Minimum direct gap and effective hole mass of sheets that contain selenium

The table below gives the minimum direct gap and effective hole mass of 10 sheets that contain selenium, calculated with GLLB-SC in GPAW. The geometries used here are not relaxed with the same method as the properties. They come from an earlier relaxation with r2SCAN.

\begin{tabular}{lrr}
\hline
crystal & minimum direct gap (eV) & hole mass (mₑ) \\
\hline
Ga2SeS & 3.7 & 3.1 \\
Al2TeSe & 3.4 & 0.3 \\
Al4TeSe2S & 2.8 & 0.3 \\
Ga4TeSe2S & 2.4 & 0.2 \\
In4TeSe2S & 2.3 & 0.3 \\
ScBiSb2Se6 & 2.1 & 1.0 \\
Hf2SeS3 & 2.0 & 0.3 \\
PtSnSe3S & 1.7 & 0.5 \\
ZrPtSe3S & 1.3 & 0.4 \\
Ge2SeS3 & 0.8 & 0.4 \\
\hline
\end{tabular}

In terms of minimum direct gap, Ga2SeS (3.7 eV) and Ge2SeS3 (0.8 eV) mark the two ends of the range. The minimum direct gap and the effective hole mass do not appear to be related in any consistent way here. A mean minimum direct gap of 2.7 eV is found for the 4 crystals that contain tellurium, and one of 1.9 eV for those that do not.